## Data brief: minimum direct gaps of crystals of three elements

Calculations with PBE in Quantum ESPRESSO gave the minimum direct gaps of 9 crystals of three elements, which are listed in the table. Before these calculations, the structures were relaxed with PBEsol. Unlike the other columns, the mean atomic mass came from the formula rather than from the calculations.

| crystal | structure | minimum direct gap (eV) | mean atomic mass (u) |
|---|---|---|---|
| Ca2GeO4 | P-3m1 | 3.8 | 30.97 |
| NaBiO3 | R3c | 0.5 | 55.99 |
| In3AsP2 | Cc | 0.3 | 80.22 |
| HgPdP4 | Pc | 0.6 | 71.82 |
| SnPN3 | Amm2 | 1.6 | 38.34 |
| ScInO3 | R3c | 3.0 | 41.55 |
| ScGa2N3 | Cm | 2.2 | 37.74 |
| Ta2Te2Se9 | Fdd2 | 0.5 | 102.14 |
| HfSnO3 | cubic perovskite | 1.8 | 69.04 |

The largest minimum direct gap in the table belonged to Ca2GeO4 (3.8 eV), the smallest to In3AsP2 (0.3 eV). Where the mean atomic mass was higher, the minimum direct gap was usually smaller. HgPdP4 (mean atomic mass 71.82 u, minimum direct gap 0.6 eV) and NaBiO3 (mean atomic mass 55.99 u, minimum direct gap 0.5 eV) did not fit: the crystal with the higher mean atomic mass had the larger minimum direct gap.